### Calculated work function, net spin moment per atom, surface energy and density of states near the Fermi level of films with (100) faces that contain nickel

Here are the work function, net spin moment per atom, surface energy and density of states near the Fermi level of 7 films with (100) faces that contain nickel, as obtained from PBE calculations with Quantum ESPRESSO 7.5.

| crystal | crystal structure | film | work function (eV) | net moment per atom (μB) | surface energy (J/m²) | DOS within 0.2 eV of the Fermi level (states/eV per atom) |
|---|---|---|---|---|---|---|
| FeCoNi(100) | Imm2 | 6.2 Å | 4.3 | 1.759 | 2.32 | 1.176 |
| FeNi6(100) | C2/m | 12.4 Å | 4.7 | 0.972 | 2.21 | 1.351 |
| MnFeNi2(100) | I-4m2 | 5.3 Å | 4.4 | 2.004 | 2.12 | 1.027 |
| FeNi(100) | C2/m | 4.1 Å | 4.7 | 1.786 | 2.02 | 1.135 |
| FeNi3(100) | Pmmn | 8.1 Å | 5.0 | 1.212 | 2.01 | 1.100 |
| NiPd(100) | C2/m | 13.0 Å | 5.0 | 0.560 | 1.53 | 1.652 |
| LiNiO2(100) | C2/m | 7.2 Å | 6.5 | 0.250 | 0.89 | 0.375 |

The work function ranges from 4.3 eV for FeCoNi(100) up to 6.5 eV for LiNiO2(100). The surface energy and the work function tend to move in opposite directions in this table. FeNi6(100) and MnFeNi2(100) go against this: the surface energy of FeNi6(100) is higher (2.21 J/m² against 2.12 J/m²), yet its work function is larger (4.7 eV against 4.4 eV).